# Table of density of states near the Fermi level, volume per atom and Fermi velocity for crystals that contain nitrogen

The table lists the density of states near the Fermi level, volume per atom and Fermi velocity of 12 crystals that contain nitrogen, calculated with revPBE in SIESTA. The mean atomic mass comes from the formula, not from the calculations.

```
crystal,structure,DOS within 0.2 eV of the Fermi level (states/eV per atom),mean atomic mass (u),volume per atom (Å³),mean Fermi velocity (×10⁵ m/s)
HfN,rock salt,0.3,96.2,11.9,10.7
ZrN,rock salt,0.3,52.6,12.3,10.1
TiTaN2,P4/mmm,0.4,64.2,10.4,8.4
TiWCN,R3m,0.3,64.4,10.3,6.1
NbN,NiAs type,0.2,53.5,10.9,4.4
TiVCN,R3m,0.4,31.2,9.5,4.1
HfN,wurtzite,0.7,96.2,15.1,4.1
WMoSiN,Pmm2,0.4,80.5,13.1,3.6
NbN,zinc blende,0.7,53.5,13.7,3.6
TaNbN2,P3m1,0.3,75.5,13.3,3.3
Ba2N,R-3m,0.5,96.2,34.9,3.2
NbVN2,P-6m2,0.3,43.0,9.9,3.0
```

A larger volume per atom mostly goes with a higher mean atomic mass. An exception is ZrN: its volume per atom is larger than that of TiWCN (12.3 Å³ against 10.3 Å³), yet its mean atomic mass is lower (52.6 u against 64.4 u). NbN (zinc blende) and HfN (rock salt) form another exception. Although the volume per atom of NbN (zinc blende) is larger (13.7 Å³ against 11.9 Å³), its mean atomic mass is lower (53.5 u against 96.2 u).